### Data set of crystals of space group P-43m with bulk modulus and Young's modulus

Listed below are the bulk modulus and Young's modulus of 6 crystals of space group P-43m, as calculated with vdW-DF-cx in SIESTA.

```
crystal,bulk modulus (GPa),Young's modulus (GPa)
InB3N4,268.0,380
Ga4AsN3,118.8,168
Ga4SbN3,107.1,105
Zn4Te3Se,56.2,62
Zn4TeSe3,59.2,60
Cd4Te3Se,47.0,30
```

Across the table, a higher bulk modulus is mostly found in crystals whose Young's modulus is higher. One exception is Zn4Te3Se: its Young's modulus is higher than that of Zn4TeSe3 (62 GPa against 60 GPa), yet its bulk modulus is lower, at 56.2 GPa against 59.2 GPa. The 3 crystals that contain selenium have a mean Young's modulus of 51 GPa. For the others, the mean is 218 GPa. At the top end of the Young's modulus range stands InB3N4 with 380 GPa. The bottom end is Cd4Te3Se with 30 GPa.